### Maximum atomic spin moment and longitudinal speed of sound calculated for crystals that contain europium

We calculated the maximum atomic spin moment and longitudinal speed of sound of 10 crystals that contain europium with PBE in the unnamed plane-wave code. The table gives the values.

```
crystal	max. spin moment of an atom (μB)	longitudinal speed of sound (km/s)
CaEu (WC type)	7.124	2.62
Eu3CoO4 (Pm-3m)	6.405	4.74
EuO (rock salt)	6.579	4.59
BaEu3O4 (Pm-3m)	6.639	4.50
Eu2TeS (P4/mmm)	6.809	3.52
Ba3EuO4 (Pm-3m)	6.722	4.43
Eu3Te2S (P-3m1)	6.817	3.37
SrEu3O4 (Pm-3m)	6.597	4.79
Eu3CdO4 (Pm-3m)	6.537	4.42
BaEuO2 (P4/mmm)	6.683	4.45
```

Crystals with a larger maximum atomic spin moment mostly had a lower longitudinal speed of sound. Comparing BaEu3O4 with Eu3CdO4 went against the tendency: the maximum atomic spin moment of BaEu3O4 was larger (6.639 μB against 6.537 μB), yet its longitudinal speed of sound was higher (4.50 km/s against 4.42 km/s). We compared the 7 crystals that contain oxygen with the rest: their mean longitudinal speed of sound was 4.56 km/s, compared with 3.17 km/s for the others.